Below are band gap and ionisation energy of 6 sheets that contain lead. All values come from LDA calculations run in GPAW. Before these runs, all structures were relaxed using r2SCAN+D3(BJ).

```
crystal	form	band gap (eV)	ionisation energy (eV)
SnPbI6	2 layers	0.7	6.330
PbI2	2 layers	2.3	6.522
PbF4	2 layers	2.5	10.902
HgPbTe2	parallel, Te over Hg	0.4	5.404
ZrPbBr6	2 layers	2.6	7.121
PbO	3 layers	2.2	5.049
```

In most cases a higher ionisation energy comes with a larger band gap. SnPbI6 and PbO run against this: SnPbI6 has the higher ionisation energy (6.330 eV against 5.049 eV), yet its band gap is smaller, 0.7 eV against 2.2 eV. The band gap spans 0.4 eV (HgPbTe2) to 2.6 eV (ZrPbBr6).